Point defects in crystals that contain silicon: change in volume per atom, substitution energy and maximum gap near the Fermi level

The change in volume per atom, substitution energy and maximum gap near the Fermi level shown for the following 9 point defects in crystals that contain silicon were obtained by calculation, with HSE06 as the method and the unnamed code as the code.

| crystal | crystal structure | defect | change in volume (%) | substitution energy (eV) | max. gap near the Fermi level (eV) |
|---|---|---|---|---|---|
| CdCu2SiS4 | Pmn2_1 | Sb-doped, cell of 32 atoms | 3.3 | 2.9 | 0.770 |
| Ni2SiO4 | spinel | Cu-doped, cell of 28 atoms | 0.3 | 2.1 | 2.760 |
| BaSi2 | Pnma | Au-doped, cell of 48 atoms | 0.2 | 0.9 | 0.539 |
| CdSiP2 | I-42d | Pd-doped, cell of 40 atoms | −1.5 | 0.5 | 1.007 |
| SiO2 | P3_221 | Ir-doped, cell of 27 atoms | 2.6 | 10.1 | 2.369 |
| BaCuSi2P3 | P2_1/m | Al-doped, cell of 28 atoms | 0.3 | 0.3 | 0.783 |
| SrSiO3 | cubic perovskite | Ca-doped, cell of 40 atoms | −0.8 | −0.4 | 4.974 |
| Si3N4 | P6_3/m | Pd-doped, cell of 42 atoms | 1.5 | 9.2 | 2.866 |
| Ca2SiO4 | I4/mmm | Se-doped, cell of 35 atoms | 8.7 | 7.7 | 5.243 |

Among these crystals, Se-doped Ca2SiO4 has the largest change in volume per atom (8.7 %) and Pd-doped CdSiP2 the smallest (−1.5 %). As a rule, the change in volume per atom is larger where the substitution energy is higher, though the trend is not strict. One exception is Ir-doped SiO2. Its substitution energy of 10.1 eV is higher than the 7.7 eV of Se-doped Ca2SiO4, but its change in volume per atom, 2.6 %, is smaller than that of Se-doped Ca2SiO4, 8.7 %.

The defects are neutral, and their energies are for atoms exchanged with the pure elements.